## Comparing transverse speed of sound and formation energy across crystals that contain oxygen

Each row of the table is one of 13 crystals that contain oxygen. The columns hold transverse speed of sound and formation energy, and these were computed in the unnamed code with r2SCAN+rVV10.

```
crystal            transverse speed of sound (km/s)  formation energy (eV/atom)
Sc2O3 (R-3c)                                  4.765                     −3.8936
Lu2Hf2O7 (Fd-3m)                              3.251                     −3.8235
Y2Si2O7 (C2/m)                                3.901                     −3.5573
ScTaO4 (Pnc2)                                 3.376                     −3.5199
ZrTiPb2O6 (P4mm)                              2.569                     −2.6842
Ca4SnPbO8 (P2/m)                              3.468                     −2.6120
ScAlCu2O4 (P-3m1)                             3.517                     −2.4032
InBO3 (R-3c)                                  3.756                     −2.3393
ZrGePb2O6 (Amm2)                              2.428                     −2.1887
BaHgO2 (R-3m)                                 1.160                     −1.7940
AlInCu2O4 (P-3m1)                             2.966                     −1.7351
BaPbO2 (R-3m)                                 1.513                     −1.6153
SrBi2O6 (P-31m)                               2.347                     −1.5479
```

Sc2O3 has the highest transverse speed of sound in the table, 4.765 km/s. At the other end, BaHgO2 has the lowest transverse speed of sound, 1.160 km/s. Sorting the rows by transverse speed of sound reveals a pattern. Crystals whose transverse speed of sound is higher tend to have a formation energy that is lower, though not in every case. The tendency does not hold everywhere. Take InBO3 and Lu2Hf2O7. The transverse speed of sound of InBO3 is 3.756 km/s and that of Lu2Hf2O7 is 3.251 km/s, so InBO3 has the higher transverse speed of sound. Even so, the formation energy of InBO3 is higher than that of Lu2Hf2O7, −2.3393 eV/atom compared with −3.8235 eV/atom. It helps to look at a subset. Among the crystals, 3 contain scandium. Their mean transverse speed of sound is 3.886 km/s, against 2.736 km/s for the remaining ones.